The following table gives the mean nearest-neighbour distance and Young's modulus for 6 crystals of space group Fm-3m. The values are results of r2SCAN calculations run in VASP.

| crystal | mean nearest-neighbour distance (Å) | Young's modulus (GPa) |
|---|---|---|
| Ba2YBiO6 | 2.30 | 189 |
| Ba2TiMoO6 | 2.17 | 271 |
| Ba2BiPO6 | 2.04 | 195 |
| Cs2PtH6 | 2.00 | 15 |
| Rb2WI6 | 3.03 | 15 |
| VCr3 | 2.47 | 281 |

Knowledge of the Young's modulus of a crystal in this table gives little indication of its mean nearest-neighbour distance. Among the entries, Rb2WI6 has the largest mean nearest-neighbour distance, at 3.03 Å, and Cs2PtH6 has the smallest mean nearest-neighbour distance, at 2.00 Å.